### Crystals that contain sulfur compared by bulk modulus, mean nearest-neighbour distance and elastic constant C33

The table lists the bulk modulus, mean nearest-neighbour distance and elastic constant C33 of 11 crystals that contain sulfur, calculated with PET-MAD-S 1.6+D3(BJ) in UPET.

\begin{tabular}{lrrrr}
\hline
crystal & structure & bulk modulus (GPa) & mean nearest-neighbour distance (Å) & C33 (GPa) \\
\hline
Al2CS & P3m1 & 100 & 2.026 & 195.93 \\
AlCd2AgS4 & I-42m & 65 & 2.358 & 72.81 \\
GaCd2AgS4 & I-42m & 64 & 2.374 & 71.04 \\
GaAgTeS & R3m & 48 & 2.389 & 75.58 \\
AlCuTeS & P-4 & 68 & 2.391 & 90.26 \\
Zn2TeS & P3m1 & 61 & 2.405 & 121.08 \\
Al4TeSe2S & R3m & 29 & 2.467 & 30.20 \\
Ga3In5Se6S2 & P3m1 & 32 & 2.540 & 42.98 \\
Cd3Hg2Se2S3 & R3m & 56 & 2.561 & 82.33 \\
HfSnSe3S & P3m1 & 37 & 2.644 & 40.42 \\
Sn2Se3S & P3m1 & 37 & 2.670 & 35.12 \\
\hline
\end{tabular}

- Al2CS has the highest elastic constant C33 in the table (195.93 GPa). The lowest elastic constant C33 is found for Al4TeSe2S (30.20 GPa).
- With some exceptions, the crystals with higher bulk moduli are also those with higher elastic constants C33.
- Compare AlCd2AgS4 (bulk modulus 65 GPa, elastic constant C33 72.81 GPa) with Zn2TeS (bulk modulus 61 GPa, elastic constant C33 121.08 GPa). The bulk modulus is higher for AlCd2AgS4, but the elastic constant C33 is lower, contrary to the tendency.